## Calculated maximum atomic spin moment, maximum shift of a host atom and gap between filled and empty levels of point defects in crystals that contain nitrogen

For 6 point defects in crystals that contain nitrogen we calculated the maximum atomic spin moment, maximum shift of a host atom and gap between filled and empty levels with r2SCAN, running VASP 6.6.1, and the results are summarised below.

| crystal | crystal structure | defect | max. spin moment of an atom (μB) | max. shift of a host atom (Å) | gap between filled and empty levels (eV) |
|---|---|---|---|---|---|
| MgCN2 | R-3m | Mg vacancy, cell of 31 atoms | 0.15 | 0.17 | 0.000 |
| Al5InN6 | Cm | N vacancy (site 3 of 6), cell of 35 atoms | 0.10 | 0.14 | 0.320 |
| Al2Ga3InN6 | Pm | Ga vacancy (site 1 of 3), cell of 23 atoms | 0.55 | 0.25 | 0.334 |
| InAlN2 | P3m1 | In vacancy, cell of 35 atoms | 0.53 | 0.22 | 0.394 |
| ZrSi3GeSnN8 | R3m | N vacancy (next to 1 Ge, 2 Si and 1 Zr), cell of 27 atoms | 0.23 | 0.38 | 0.543 |
| BN | – | N vacancy, sheet, cell of 31 atoms | 0.10 | 0.10 | 0.914 |

The largest gap between filled and empty levels belongs to the N vacancy in BN (0.914 eV), the smallest gap between filled and empty levels to the Mg vacancy in MgCN2 (0.000 eV). Knowing the gap between filled and empty levels of a crystal here says little about its maximum atomic spin moment.